### Crystals of space group Fd-3m: shear modulus and elastic constant C11

The table lists shear modulus and elastic constant C11 for 9 crystals of space group Fd-3m, calculated with PET-OMat-S in UPET 0.3.1.

```
crystal   shear modulus (GPa)  C11 (GPa)
Si3N4                     249        525
Ge3N4                     159        351
Rh                         72        293
Hg2Re2O7                   84        262
Ni                         78        261
Sn3N4                      94        238
Zn3O4                      33        160
KAlO2                      38        112
CsOs2S6                    32        102
```

The shear modulus is mostly higher where the elastic constant C11 is higher. Rh and Sn3N4 break the pattern. The elastic constant C11 of Rh is higher (293 GPa against 238 GPa), but its shear modulus is lower (72 GPa against 94 GPa).

In the series Si3N4 249 GPa, Ge3N4 159 GPa, Sn3N4 94 GPa, one element moves down its group and the shear modulus falls at each step. The highest shear modulus belongs to Si3N4 (249 GPa), the lowest to CsOs2S6 (32 GPa).